Here are 8 crystals that contain titanium together with their net spin moments per atom. These values are calculated, not measured: the method is LAK, and the program is VASP 6.6.1. A relaxation with PBEsol provided the crystal structures for these calculations. Unlike the other columns, the mean atomic mass was not calculated with the method above but worked out from the formula. As always with such calculations, they do not show whether all of these crystals can be made, and some have only been studied on paper.

```
crystal     structure  mean atomic mass (u)  net moment per atom (μB)
HfTi2VO8        P-4m2                 37.76                       0.1
Ti3CrMo2N6        P-6                 39.29                       0.1
Sc2TiBiO6          R3                 44.28                       0.1
Sr2TiRuO6      P4/mmm                 42.02                       0.2
Ti2AlGaO6          R3                 28.84                       0.2
TiCrWN3         P-3m1                 54.29                       0.4
TiAu        CsCl type                122.42                       0.6
Eu2ZrTiO6      P4/mmm                 53.90                       1.4
```

Comparing the columns, crystals with a higher mean atomic mass mostly have a larger net spin moment per atom as well. A departure from this is found for Sc2TiBiO6 and Ti2AlGaO6. Although the mean atomic mass of Sc2TiBiO6 is higher (44.28 u versus 28.84 u), its net spin moment per atom is smaller (0.1 μB versus 0.2 μB).